For 7 crystals of space group I-4, the band gaps below were calculated with PBE+D3(BJ) in VASP 6.6.1. Before these calculations, each structure was relaxed with PBEsol. The column for mean atomic mass is derived from the formula alone.

| crystal | mean atomic mass (u) | band gap (eV) |
|---|---|---|
| GaIn2BAs4 | 76.23 | 0.489 |
| GaIn2SbAs4 | 90.10 | 0.000 |
| AlGaIn2As4 | 78.25 | 0.422 |
| GaInCu2Se4 | 78.44 | 0.000 |
| SiGe5N8 | 35.95 | 2.143 |
| ZnCu2GeSe4 | 72.62 | 0.000 |
| Al2HgTe4 | 109.28 | 1.181 |

Across these entries, mean atomic mass and band gap vary without a clear connection. The 4 crystals that contain indium have a mean band gap of 0.228 eV, the others one of 1.108 eV.